**Results for the formation energy, band gap and lattice parameter c of crystals of space group C2**

The table lists the formation energy, band gap and lattice parameter c of 18 crystals of space group C2, calculated with LDA in Quantum ESPRESSO 7.5.

| crystal | formation energy (eV/atom) | band gap (eV) | c (Å) |
|---|---|---|---|
| W2MoSi3Ge3 | -0.204 | 0.000 | 6.638 |
| Cu2BrN | 0.238 | 0.000 | 5.812 |
| Cu2NCl | 0.139 | 0.000 | 5.887 |
| HfTiSi3Ge | -0.575 | 0.000 | 4.983 |
| W2MoSiGe5 | -0.082 | 0.000 | 6.679 |
| W2MoSi5Ge | -0.356 | 0.000 | 6.585 |
| TeSe5 | -0.001 | 0.164 | 6.970 |
| Si11C | 0.070 | 0.213 | 7.369 |
| Si11Sn | 0.040 | 0.378 | 7.751 |
| Si11Ge | 0.002 | 0.438 | 7.653 |
| Mg2Ge2SbAs2P | -0.197 | 0.673 | 5.991 |
| Hf3Ge3N8 | -1.034 | 1.646 | 6.615 |
| HfSi2Ge3N8 | -0.885 | 1.928 | 6.549 |
| Sc2AlGa2InN6 | -1.085 | 2.159 | 5.263 |
| Hf2SiGe3N8 | -0.979 | 2.974 | 5.937 |
| Si3Ge3N8 | -0.870 | 3.174 | 6.534 |
| ZrHf2Si2SnO12 | -3.026 | 3.825 | 5.878 |
| Si3GeO8 | -2.819 | 4.835 | 6.823 |

The formation energy ranged from -3.026 eV/atom for ZrHf2Si2SnO12 to 0.238 eV/atom for Cu2BrN. In general, a larger band gap went together with a lower formation energy, although not in every case. Against this tendency, the band gap of Si11Ge (0.438 eV) exceeded that of HfTiSi3Ge (0.000 eV), while the formation energy of Si11Ge, at 0.002 eV/atom, was higher than that of HfTiSi3Ge, at -0.575 eV/atom. Averaged over the 5 crystals that contain hafnium, the formation energy was -1.300 eV/atom. The remaining crystals averaged -0.394 eV/atom. The band gaps obtained with LDA were likely smaller than those found by measurement, as is usual for this method.